# The degree of spin polarisation near the Fermi level and volume per atom of crystals that contain cobalt

The table lists the calculated degree of spin polarisation near the Fermi level and volume per atom of 9 crystals that contain cobalt, obtained at the r2SCAN level with VASP 6.6.1.

| crystal | degree of spin polarisation (%) | volume per atom (Å³) |
|---|---|---|
| NbCo (CsCl type) | 28 | 14.6 |
| Co2Cu2Ag (R-3m) | 47 | 12.5 |
| Co4Pt5 (I4/mmm) | 53 | 13.6 |
| Co6NiRu (Pmm2) | 54 | 11.1 |
| Co6NiIr (P-6m2) | 58 | 11.2 |
| Co3Au (Cu3Au type) | 60 | 12.7 |
| HfCo (CsCl type) | 63 | 15.8 |
| CoPt (NiAs type) | 66 | 13.4 |
| CoF3 (R-3c) | 100 | 11.6 |

There was no obvious pattern connecting the degree of spin polarisation near the Fermi level to the volume per atom in this set.